Calculated values of minimum direct gap, effective electron mass and formation energy are given for 12 crystals that contain hafnium. All calculations were carried out in VASP at the PBEsol level.

```
crystal,minimum direct gap (eV),electron mass (mₑ),formation energy (eV/atom)
HfSi3Ge2N8 (Cc),2.992,0.42,-0.92
KHf2BiO6 (P4/mmm),2.766,0.44,-2.73
HfIn2SiO7 (Cm),2.724,0.41,-2.46
Sr3HfTi2O9 (Cmmm),2.489,0.62,-3.34
Ca3HfTi2O9 (P-3m1),2.465,0.61,-3.26
HfWO5 (C2),2.458,1.97,-2.76
HfSnO3 (I4/m),1.474,0.41,-2.58
Hf3Sn3N8 (Imm2),1.119,0.24,-0.81
Hf2SiPbO8 (Imm2),1.030,0.28,-2.62
HfAg2MoO6 (R-3),0.990,0.47,-1.86
HfTiPb2S6 (Amm2),0.949,0.44,-0.95
HfSi3C4 (P-4m2),0.833,0.37,-0.10
```

Of all entries, HfSi3C4 has the highest formation energy, at -0.10 eV/atom, and Sr3HfTi2O9 the lowest, at -3.34 eV/atom. For most crystals in the table, a higher formation energy is accompanied by a smaller effective electron mass.

One deviation is found for HfSi3Ge2N8 and Hf2SiPbO8. The formation energy is -0.92 eV/atom for HfSi3Ge2N8 and -2.62 eV/atom for Hf2SiPbO8, while the effective electron mass is 0.42 mₑ and 0.28 mₑ, so the effective electron mass of HfSi3Ge2N8 is larger despite its higher formation energy. KHf2BiO6 and HfWO5 have nearly the same formation energy (-2.73 eV/atom and -2.76 eV/atom), but clearly different values of the effective electron mass (0.44 mₑ and 1.97 mₑ).